The table lists the band gaps of 13 crystals of three elements, calculated with rVV10 in Quantum ESPRESSO. The structures are relaxed with rev-vdW-DF2 first and then used as they are. Unlike the other columns, the mean atomic mass follows from the formula rather than from the calculations.

```
crystal  structure  band gap (eV)  mean atomic mass (u)
PtReS4        P2/m          0.000                    85
MgSnO2        Aem2          1.152                    44
Pt3Se5S       P3m1          0.000                   112
TiSnSe4       P2/m          0.000                    80
LiSbO2        P4mm          1.358                    40
ReSnS4        P2/m          0.000                    72
Mo2Se3S       P3m1          0.718                    77
SnPbI4        R-3m          1.781                   139
Mo4Te7S         Pm          0.488                   109
SnPbBr4       R-3m          1.980                   108
In2IBr        Amm2          1.107                   109
TiTaTe4      P-3m1          0.000                   123
Pb3SeC        P3m1          0.000                   143
```

In this set the band gap does not follow the mean atomic mass in any clear way. The mean band gap is 1.254 eV over the 3 crystals that contain lead and 0.482 eV over the others. Mo4Te7S and SnPbBr4 share almost the same mean atomic mass (109 u, 108 u) and still differ clearly in band gap (0.488 eV, 1.980 eV).